Defect formation energy and maximum shift of a host atom of point defects in crystals that contain yttrium, calculated values

For 9 point defects in crystals that contain yttrium, the defect formation energy and maximum shift of a host atom listed here were obtained from calculations with SevenNet-0+D3(BJ), carried out in SevenNet 0.13.0.

```
crystal,crystal structure,defect,defect formation energy (eV),max. shift of a host atom (Å)
YAlO3,Imma,"Al-on-Y antisite, cell of 40 atoms",3.721,0.5
Y3TlC,Pm-3m,"C vacancy, cell of 39 atoms",1.915,0.0
YScAl2In2N6,P3m1,"N vacancy (site 2 of 6), cell of 35 atoms",1.810,0.3
La5YO9,P3m1,"La vacancy (site 5 of 5), cell of 44 atoms",11.428,0.7
Y3Sc4N7,C2/m,"F interstitial, cell of 43 atoms",-1.277,0.3
YSiTe3,–,"Y vacancy, sheet, cell of 39 atoms",4.714,0.2
YSc2AlN4,R3m,"Sc vacancy (site 2 of 2), cell of 31 atoms",8.756,0.2
La4Y2O9,C2/m,"O vacancy (site 5 of 5), cell of 29 atoms",6.368,0.2
YNbO4,C2/c,"Y-on-Nb antisite, cell of 24 atoms",2.792,0.3
```

No clear relation between the maximum shift of a host atom and the defect formation energy can be discerned in this table. At the upper end of the range in defect formation energy stands the La vacancy in La5YO9, with 11.428 eV. At the lower end stands the F interstitial in Y3Sc4N7, with -1.277 eV. The defects are neutral, and their energies refer to atoms exchanged with the pure elements.